### Density, maximum atomic spin moment and lattice parameter a of crystals of space group Im-3m

Below are density, maximum atomic spin moment and lattice parameter a of 7 crystals of space group Im-3m, calculated with LDA using VASP.

| crystal | density (g/cm³) | max. spin moment of an atom (μB) | a (Å) |
|---|---|---|---|
| MnAl4 | 3.20 | 0.58 | 5.530 |
| Fe7Co | 8.93 | 2.14 | 5.511 |
| Fe7Pd | 9.23 | 2.31 | 5.636 |
| Fe4Co3Pd | 9.36 | 2.62 | 5.645 |
| Fe7Ru | 9.37 | 2.02 | 5.586 |
| Co7Ru | 9.98 | 1.60 | 5.550 |
| Fe7Pt | 10.71 | 2.33 | 5.664 |

On the whole, lattice parameter a follows maximum atomic spin moment: where the maximum atomic spin moment is larger, the lattice parameter a tends to be larger. Fe7Co and Co7Ru go against this: Fe7Co has the larger maximum atomic spin moment of the two (2.14 μB against 1.60 μB), yet its lattice parameter a is smaller, 5.511 Å against 5.550 Å. The maximum atomic spin moment is largest for Fe4Co3Pd and smallest for MnAl4, at 2.62 μB and 0.58 μB respectively.